Calculated density of states near the Fermi level and maximum atomic spin moment of crystals that contain cobalt

For 14 crystals that contain cobalt, we calculated density of states near the Fermi level and maximum atomic spin moment with PBEsol in FLEUR. The results are in the table. The structures were relaxed beforehand with PBE.

```
crystal    structure  DOS within 0.2 eV of the Fermi level (states/eV per atom)  max. spin moment of an atom (μB)
CoRh       CsCl type                                                      1.525                              2.15
MnCoRh6        P-6m2                                                      1.415                              2.92
AlCoRuSn        P4mm                                                      0.401                              0.43
Ba2CoMoO6      Fm-3m                                                      0.458                              2.63
MnGaCo2      Heusler                                                      0.604                              2.68
Co2CuRu        P-6m2                                                      0.978                              1.29
Co5Ir           Amm2                                                      1.103                              1.82
GdCo2SiGe       I4mm                                                      0.667                              6.94
CoNi2Pd          R3m                                                      1.344                              1.88
CoNiCu          I4mm                                                      0.920                              1.73
Co2NiPd        P-6m2                                                      1.073                              1.87
Mn3CoNiPd       P4mm                                                      0.528                              3.68
Co3Ag5Ru2      P-6m2                                                      0.827                              1.51
CoNi2Pt          R3m                                                      1.302                              1.87
```

In maximum atomic spin moment, AlCoRuSn sits at the bottom with 0.43 μB. GdCo2SiGe sits at the top with 6.94 μB. In this set, the maximum atomic spin moment does not follow the density of states near the Fermi level in any clear way. Crystals that contain ruthenium (3 of them) average 1.08 μB in maximum atomic spin moment, the rest 2.74 μB.